Calculations with MACE-MPA-0 in MACE give the mean nearest-neighbour distances of 11 crystals of space group Cm. The table collects the results. Unlike the other columns, the mean atomic mass requires no calculation. The formula determines it.

| crystal | mean atomic mass (u) | mean nearest-neighbour distance (Å) |
|---|---|---|
| GaIn5Sb3As3 | 103 | 2.704 |
| In12BiSb4AsP6 | 97 | 2.646 |
| W2MoSi4Ge2 | 80 | 2.617 |
| Ga4SbAs5 | 78 | 2.516 |
| SiGe3 | 61 | 2.428 |
| Ga7InAs3P5 | 61 | 2.411 |
| In2Cd3SiO8 | 52 | 2.017 |
| Y2ScAlO6 | 35 | 1.985 |
| Ta2Nb4O15 | 46 | 1.944 |
| LuScAlGaO6 | 41 | 1.931 |
| Li3AlGa2O6 | 24 | 1.815 |

At the top of the range lies GaIn5Sb3As3, with a mean nearest-neighbour distance of 2.704 Å. At the bottom lies Li3AlGa2O6, with 1.815 Å. On the whole, the mean atomic mass is higher where the mean nearest-neighbour distance is larger. This is a tendency, not a law. Y2ScAlO6 is an exception. Its mean nearest-neighbour distance is larger than that of Ta2Nb4O15 (1.985 Å against 1.944 Å). Yet its mean atomic mass, 35 u, is lower than that of Ta2Nb4O15, 46 u.